## Point defects in crystals that contain silicon compared by maximum gap near the Fermi level, distance to the site's neighbours and change in volume per atom

Below are maximum gap near the Fermi level, distance to the site's neighbours and change in volume per atom for 15 point defects in crystals that contain silicon. All numbers come from r2SCAN calculations run in VASP 6.6.1.

| crystal | crystal structure | defect | max. gap near the Fermi level (eV) | mean distance to neighbours (Å) | change in volume (%) |
|---|---|---|---|---|---|
| MgSiN2 | I-42d | Ga-doped, cell of 40 atoms | 3.9 | 2.013 | -0.3 |
| ZrSiC2 | P3m1 | Hf-doped, cell of 32 atoms | 1.1 | 2.129 | -0.2 |
| SiGe3 | P3m1 | Al-doped, cell of 36 atoms | 0.3 | 2.450 | 0.4 |
| Si7Ge | R3m | Al-doped, cell of 32 atoms | 0.4 | 2.420 | 0.5 |
| Si2GeSn | P-4m2 | Al-doped, cell of 32 atoms | 0.2 | 2.547 | 0.5 |
| Si6SnC7 | R3m | 5.56% Ga | 1.5 | 2.029 | 0.7 |
| SnSiO4 | Pc | 6.25% N | 2.0 | 1.744 | 0.7 |
| SiO2 | C2 | 4.17% N | 3.9 | 1.678 | 0.8 |
| Si5GeN8 | R-3m | C-doped, cell of 28 atoms | 1.5 | 1.931 | 1.2 |
| Si3Sn3N8 | C2 | Ga-doped, cell of 28 atoms | 1.6 | 1.986 | 1.7 |
| Si5Sn | Imm2 | 10% Al | 0.5 | 2.449 | 2.4 |
| SiGeN2O | Cc | 16.7% Ga | 4.0 | 1.871 | 2.8 |
| Ge2SiN4 | spinel | In-doped, cell of 28 atoms | 1.5 | 2.146 | 3.1 |
| SiC | R3m | 14.3% In | 0.5 | 2.174 | 7.1 |
| SiGe2SnO8 | C2/m | 6.25% Cl | 2.1 | 2.377 | 11.3 |

The maximum gap near the Fermi level ranges from 0.2 eV for Al-doped Si2GeSn to 4.0 eV for SiGeN2O with 16.7% Ga. A larger distance to the site's neighbours tends to come with a smaller maximum gap near the Fermi level in this set.

Not every pair fits. SiGe2SnO8 with 6.25% Cl has 2.377 Å for the distance to the site's neighbours and Si6SnC7 with 5.56% Ga has 2.029 Å, but the maximum gap near the Fermi level of SiGe2SnO8 with 6.25% Cl (2.1 eV) is larger than that of Si6SnC7 with 5.56% Ga (1.5 eV). Compare Ga-doped MgSiN2 with SnSiO4 with 6.25% N as well. The distance to the site's neighbours of Ga-doped MgSiN2 is larger (2.013 Å vs 1.744 Å), while the maximum gap near the Fermi level of Ga-doped MgSiN2 is larger (3.9 eV vs 2.0 eV).